The table below lists the minimum direct gap, ionisation energy and electron affinity of 11 films with (10-10) faces that contain sulfur, all calculated with HSE06@PBE in GPAW. The crystal structures had been relaxed with r2SCAN before these calculations.

| crystal | crystal structure | film | minimum direct gap (eV) | ionisation energy (eV) | electron affinity (eV) |
|---|---|---|---|---|---|
| BeS(10-10) | wurtzite | 14.8 Å | 5.18 | 7.0 | 2.435 |
| MgS(10-10) | wurtzite | 7.0 Å | 4.39 | 7.2 | 2.809 |
| MgCd5SeS5(10-10) | P31m | 18.6 Å | 2.51 | 6.7 | 4.175 |
| Cd2SeS(10-10) | P6_3mc | 3.7 Å | 2.50 | 6.2 | 3.716 |
| ZnPbSeS(10-10) | P6_3mc | 3.4 Å | 2.41 | 5.8 | 3.584 |
| CdPbSeS(10-10) | P6_3mc | 7.1 Å | 2.32 | 5.8 | 3.489 |
| CdS(10-10) | wurtzite | 14.3 Å | 2.23 | 6.6 | 4.368 |
| ZnS(10-10) | P6_3mc | 4.4 Å | 1.80 | 5.7 | 3.871 |
| Mg3Se2S(10-10) | P-3m1 | 9.8 Å | 1.65 | 5.0 | 3.364 |
| Mg2SnS3(10-10) | P-3m1 | 16.4 Å | 1.46 | 4.4 | 2.925 |
| KBiS2(10-10) | R-3m | 7.2 Å | 1.05 | 5.1 | 4.046 |

Of the crystals in the table, BeS(10-10) has the largest minimum direct gap, at 5.18 eV, and KBiS2(10-10) has the smallest minimum direct gap, at 1.05 eV. The ionisation energy and the minimum direct gap mostly rise together here. The tendency does not hold everywhere. Compare CdS(10-10) and ZnPbSeS(10-10): the ionisation energy is 6.6 eV for CdS(10-10) and 5.8 eV for ZnPbSeS(10-10), while the minimum direct gap is 2.23 eV for CdS(10-10) and 2.41 eV for ZnPbSeS(10-10), so the minimum direct gap of CdS(10-10) is smaller.